Computed formation energy and mean nearest-neighbour distance, crystals that contain gallium

CP2K 2026.2 was used with rev-vdW-DF2 to calculate the formation energy and mean nearest-neighbour distance of the 13 crystals that contain gallium tabulated below. Please note that the mean atomic mass is fixed by the formula alone and is not one of the calculated quantities.

| crystal | structure | formation energy (eV/atom) | mean nearest-neighbour distance (Å) | mean atomic mass (u) |
|---|---|---|---|---|
| Ca2GaPb | Amm2 | -0.5062 | 3.0575 | 89.3 |
| GaGe2SbTe5 | P3m1 | -0.1379 | 2.9609 | 108.3 |
| GaPbTe | R-3m | -0.0485 | 2.7646 | 134.8 |
| Li2GaRh | F-43m | -0.4081 | 2.5911 | 46.6 |
| Ga5Sb2As3 | Cm | -0.2160 | 2.5345 | 81.7 |
| Ga2InAs3 | Imm2 | -0.2641 | 2.5194 | 79.8 |
| Ga3AuAs2Se2 | P-4m2 | -0.2688 | 2.5062 | 89.2 |
| LiGaSe2 | I-42d | -0.9037 | 2.4731 | 58.7 |
| GaAuS2 | I-42d | -0.4329 | 2.3724 | 82.7 |
| YGaN2 | R-3m | -0.9750 | 2.2761 | 46.7 |
| Sc6Al3GaIn2N12 | P-1 | -1.3462 | 2.1664 | 34.1 |
| Nb3Al2GaN8 | Pm | -0.9335 | 1.9162 | 36.7 |
| Al3Ga2B3N8 | Pm | -1.0246 | 1.7128 | 22.8 |

Crystals with a higher mean atomic mass generally also have a larger mean nearest-neighbour distance, although the pattern is not without exceptions. GaAuS2 and Li2GaRh go against this tendency. The mean atomic mass of GaAuS2 is higher (82.7 u compared with 46.6 u), but its mean nearest-neighbour distance, at 2.3724 Å, is smaller than the 2.5911 Å of Li2GaRh. Ca2GaPb has the largest mean nearest-neighbour distance of all entries, at 3.0575 Å. At the other end is Al3Ga2B3N8, with 1.7128 Å.

These calculations do not show whether all of these crystals can be made, and some of them exist only on paper.